Calculated band gap, lattice parameter c and volume per atom for a set of crystals of space group P31m that contain sulfur

We report band gap, lattice parameter c and volume per atom of 7 crystals of space group P31m that contain sulfur, all computed with PBEsol+D3 using SIESTA 5.4.2. Measured band gaps are usually larger than those calculated with PBEsol+D3. Some of these crystals exist only on paper, and calculations of this kind do not show whether all can be made.

| crystal | band gap (eV) | c (Å) | volume per atom (Å³) |
|---|---|---|---|
| Mg5CdS6 | 2.996 | 6.47 | 22.88 |
| MgCd5S6 | 1.665 | 6.62 | 24.06 |
| ZnCd5SeS5 | 1.286 | 6.65 | 23.83 |
| Zn6Te3SeS2 | 0.425 | 6.68 | 23.92 |
| Cd6SeS5 | 1.238 | 6.69 | 24.72 |
| Cd5HgSeS5 | 0.953 | 6.69 | 24.85 |
| Cd6Se5S | 0.854 | 6.89 | 26.97 |

Where the volume per atom is larger, the lattice parameter c is usually larger too. Counter to this, the lattice parameter c of MgCd5S6 (6.62 Å) is smaller than that of ZnCd5SeS5 (6.65 Å), although MgCd5S6 has the larger volume per atom (24.06 Å³ against 23.83 Å³). Cd6Se5S has the largest volume per atom (26.97 Å³), Mg5CdS6 the smallest (22.88 Å³).